# Density and mean nearest-neighbour distance of crystals of space group I4/mmm

For 9 crystals of space group I4/mmm we have calculated the density and mean nearest-neighbour distance with PBEsol+D3, using SIESTA 5.4.2, and the results are collected in the following table. The mean atomic mass in the table is not a result of the calculations but follows directly from the formula.

```
crystal    density (g/cm³)  mean nearest-neighbour distance (Å)  mean atomic mass (u)
CaC2                  2.31                               1.7082                    21
K2Li2I2O              3.14                               2.2986                    52
Na2Li2I2O             3.72                               2.2802                    47
CaSe2                 4.55                               2.6734                    66
Ba4As2O               5.35                               2.8674                   102
Li2Ag2I2O             5.82                               2.2867                    71
Na2HgO2               6.31                               2.1158                    56
Ba2GeO4               6.65                               2.1537                    59
InTe                  6.96                               2.9270                   121
```

Of the crystals in the table, InTe has the highest density, 6.96 g/cm³, and CaC2 the lowest, 2.31 g/cm³. On the whole, crystals with a higher mean atomic mass also tend to have a higher density, although the trend is not without exceptions. Ba4As2O is one case that doesn't fit. Its mean atomic mass of 102 u is higher than the 59 u of Ba2GeO4. Its density of 5.35 g/cm³ is lower than the 6.65 g/cm³ of Ba2GeO4. One might expect Ba4As2O, with its heavier atoms, to be denser than Ba2GeO4. It is less dense because its volume per atom is 31.7 Å³, compared with 14.7 Å³ for Ba2GeO4, and density is the mean atomic mass divided by this volume. The crystals CaSe2 and Na2HgO2 also go against the tendency. With 66 u against 56 u, CaSe2 has the higher mean atomic mass of the two, but its density (4.55 g/cm³) is lower than the 6.31 g/cm³ of Na2HgO2. The lower density of CaSe2 compared with Na2HgO2 comes entirely from the room its atoms occupy, a volume per atom of 24.1 Å³ against 14.7 Å³. This more than offsets the heavier atoms of CaSe2, as density is mean atomic mass over volume per atom.